**Computed density of states near the Fermi level and work function in films that contain molybdenum**

The values in this table were calculated, not taken from elsewhere: density of states near the Fermi level and work function for 16 films that contain molybdenum, from PBE runs in SIESTA. The structures were not relaxed in these runs, as that had already been done with PBEsol.

```
crystal           crystal structure                    film  DOS within 0.2 eV of the Fermi level (states/eV per atom)  work function (eV)
Zr3W2MoC6(11-20)                  –  9 Å, Mo at the surface                                                      0.584                 3.3
ZrMoP(10-10)                  P-62m                  17.9 Å                                                      0.503                 3.3
TiMo5(100)                     P2/m                   8.2 Å                                                      0.931                 3.3
TiMoN2(11-20)                 P-6m2                   4.3 Å                                                      0.661                 3.5
TaMoN2(11-20)                  P3m1                   9.2 Å                                                      0.373                 3.6
OsMo(11-20)                 WC type                   8.3 Å                                                      0.822                 3.9
TaWMo(110)                     I4mm                   4.5 Å                                                      1.269                 4.2
W2MoN3(11-20)                 P-6m2                   8.5 Å                                                      0.512                 4.2
MoSi2(001)                   I4/mmm                  11.7 Å                                                      0.334                 4.4
RuMoGe2(100)                   P2_1                   9.8 Å                                                      0.766                 4.4
TaCo2Mo(110)                   Pmmm                   4.3 Å                                                      1.349                 4.4
WMoSi4(100)                    C2/m                   8.1 Å                                                      0.527                 4.4
MoP(11-20)                  WC type                   9.6 Å                                                      0.894                 4.4
MoP2(100)                      C2/m                  14.7 Å                                                      0.334                 4.5
W3Mo(010)                      Immm                   6.7 Å                                                      0.784                 4.5
MoGe2(100)                     Pnma                  12.6 Å                                                      0.478                 4.6
```

Taking only the 3 crystals that contain tantalum, I got a mean density of states near the Fermi level of 0.997 states/eV per atom. The others gave a mean of 0.625 states/eV per atom. Across these crystals, knowing the work function told little about the density of states near the Fermi level.